Calculated work function, surface energy and density of states near the Fermi level of films that contain nickel

This section collects the work function, surface energy and density of states near the Fermi level of 10 films that contain nickel. Every value was obtained from PBEsol calculations carried out in VASP 6.6.1.

```
crystal         crystal structure    film  work function (eV)  surface energy (J/m²)  DOS within 0.2 eV of the Fermi level (states/eV per atom)
NiPd(001)                    C2/m   8.6 Å                4.99                    2.1                                                      1.506
VNi2(001)                    Immm  15.0 Å                4.98                    3.0                                                      1.098
CoNiIrSi6(100)               Imm2   3.8 Å                4.81                    1.7                                                      0.524
NiMoSi(110)          half-Heusler   5.9 Å                4.81                    2.0                                                      0.843
FeCo2Ni3(110)                P4mm   6.9 Å                4.81                    2.7                                                      1.253
NiAs2(100)                   Pnnm   4.7 Å                4.80                    1.6                                                      0.637
NiCu2Ag(100)                I-4m2   7.4 Å                4.72                    1.7                                                      0.624
NiSi2(111)               fluorite  18.7 Å                4.58                    1.2                                                      0.311
Ni7RuSi4(100)                C2/m   5.1 Å                4.44                    2.3                                                      0.947
CdNiSn2(10-10)              P-3m1   7.3 Å                4.24                    0.9                                                      0.558
```

The two ends of the range in density of states near the Fermi level are marked by NiPd(001), with 1.506 states/eV per atom, and by NiSi2(111), with 0.311 states/eV per atom. On the whole, the surface energy follows the density of states near the Fermi level, with crystals of higher density of states near the Fermi level mostly showing a higher surface energy. Comparing NiPd(001) with VNi2(001) shows a departure from the tendency: NiPd(001) has the higher density of states near the Fermi level (1.506 states/eV per atom versus 1.098 states/eV per atom) but the lower surface energy (2.1 J/m² versus 3.0 J/m²).